### Calculated mean nearest-neighbour distance, surface energy and work function of films that contain sodium

The table lists the mean nearest-neighbour distance, surface energy and work function of 8 films that contain sodium, as calculated with r2SCAN in VASP.

```
crystal         crystal structure    film  mean nearest-neighbour distance (Å)  surface energy (J/m²)  work function (eV)
Na6ZnGe2(010)                C2/m   5.2 Å                                2.689                    0.4                 2.2
Na3P(10-10)              P6_3/mmc  17.1 Å                                2.777                    0.9                 3.0
Th3Na(111)             Cu3Au type  14.3 Å                                3.442                    0.8                 3.5
NaAlGe(100)                P4/nmm   6.2 Å                                2.728                    0.7                 3.7
NaAlSi(100)                P4/nmm   6.2 Å                                2.701                    0.8                 3.9
NaGa4(100)                 I4/mmm   6.3 Å                                2.685                    0.7                 3.9
NaCrSe2(11-20)               R-3m   5.5 Å                                2.586                    0.8                 4.4
NaCu4S4(11-20)              P-3m1   5.6 Å                                2.231                    0.5                 4.8
```

When the crystals are compared by work function, those with the larger values are mostly found to have a smaller mean nearest-neighbour distance. An exception is found for Th3Na(111) and Na6ZnGe2(010): the work function of Th3Na(111) is larger (3.5 eV against 2.2 eV), yet its mean nearest-neighbour distance is larger (3.442 Å against 2.689 Å). For NaCu4S4(11-20), a work function of 4.8 eV is calculated, which is the largest in the table. The smallest work function is that of Na6ZnGe2(010), 2.2 eV.